Calculated Young's modulus, volume per atom, effective electron mass and bulk modulus of crystals of three elements

The data set covers 19 crystals of three elements. For each of them the Young's modulus, volume per atom, effective electron mass and bulk modulus were calculated in VASP with r2SCAN+D3(BJ), and the results are listed in the table.

| crystal | structure | Young's modulus (GPa) | volume per atom (Å³) | electron mass (mₑ) | bulk modulus (GPa) |
|---|---|---|---|---|---|
| SiBiTe3 | P-31m | 31.5 | 33.66 | 0.249 | 23 |
| BaSnO3 | cubic perovskite | 263.9 | 14.07 | 0.196 | 168 |
| GaInS2 | C2/m | 45.6 | 23.89 | 0.206 | 34 |
| Al2TeSe | P6_3mc | 41.5 | 28.01 | 0.439 | 27 |
| ZrHfS4 | P3m1 | 58.9 | 22.71 | 0.718 | 39 |
| SiGeS4 | I4_1/a | 53.2 | 21.42 | 0.395 | 35 |
| SiTeS | Ima2 | 16.5 | 30.39 | 0.523 | 12 |
| AlIn3Se4 | Cm | 39.6 | 28.31 | 0.154 | 27 |
| AsPTe3 | C2/m | 57.2 | 27.91 | 0.133 | 36 |
| SrSnO3 | cubic perovskite | 262.9 | 13.31 | 0.229 | 174 |
| GaInS2 | R3m | 58.2 | 23.85 | 0.200 | 38 |
| HfTiS4 | P3m1 | 62.5 | 20.97 | 1.010 | 41 |
| ZrSi3S8 | P-3m1 | 67.3 | 19.29 | 0.365 | 43 |
| ZrPt2S6 | P-31m | 33.0 | 20.92 | 0.935 | 37 |
| In2TeSe | P6_3mc | 33.8 | 32.83 | 0.102 | 24 |
| Zr2SeS3 | P-3m1 | 61.5 | 23.48 | 0.523 | 37 |
| SiGe3S8 | I-42m | 51.9 | 21.76 | 0.341 | 35 |
| Mg3I5Cl | P31m | 24.8 | 32.77 | 0.564 | 17 |
| Ga3InS4 | Cm | 52.6 | 22.69 | 0.214 | 38 |

A higher Young's modulus mostly goes together with a higher bulk modulus in this set, with some exceptions. An example that runs the other way is GaInS2 (C2/m), whose Young's modulus of 45.6 GPa is higher than the 33.0 GPa of ZrPt2S6, while its bulk modulus, 34 GPa, is lower than the 37 GPa found for ZrPt2S6.